For 17 crystals of space group Pm that contain silicon, the table lists lattice parameter b and lattice parameter a. These are calculated values, obtained with r2SCAN+rVV10 in the unnamed code. The mean atomic mass isn't a calculated result, of course: it follows directly from the formula.

| crystal | b (Å) | mean atomic mass (u) | a (Å) |
|---|---|---|---|
| Ni5Pt2IrSi8 | 3.4042 | 69 | 7.811 |
| ZrSiGe4Sn2 | 4.1733 | 81 | 7.056 |
| SiGe4Sn2Pb | 4.2338 | 95 | 6.994 |
| Al4Si4TeS3 | 3.7797 | 37 | 6.518 |
| Co3Mo3Si2Sn2 | 3.5786 | 76 | 6.245 |
| Co3Mo3Si2GeSn | 3.4958 | 71 | 5.939 |
| Co3Mo3Si2Ge2 | 3.5330 | 67 | 5.849 |
| PtRu3Si3Ge | 3.0594 | 82 | 5.722 |
| Pd3PtSi3Ge | 3.5210 | 84 | 5.618 |
| NiRuSiGe | 3.0794 | 65 | 5.613 |
| PtIr3Si3Ge | 3.4440 | 116 | 5.504 |
| NiPdSiGe | 3.4195 | 66 | 5.433 |
| Ni3RuSi4 | 3.0460 | 49 | 5.383 |
| Ni3PdSi4 | 3.3487 | 49 | 5.245 |
| Ni3PtSi4 | 3.4015 | 60 | 5.219 |
| Ni3IrSi4 | 3.3529 | 60 | 5.179 |
| CoNi3Si4 | 3.2843 | 43 | 5.081 |

- There is a general tendency for the lattice parameter b to be larger where the lattice parameter a is larger.
- Ni5Pt2IrSi8 has a larger lattice parameter a than Co3Mo3Si2Ge2 (7.811 Å against 5.849 Å), but its lattice parameter b, 3.4042 Å, is smaller than that of Co3Mo3Si2Ge2, 3.5330 Å.
- PtRu3Si3Ge is another exception: its lattice parameter a is larger than that of Ni3PtSi4 (5.722 Å against 5.219 Å), yet its lattice parameter b is smaller (3.0594 Å against 3.4015 Å).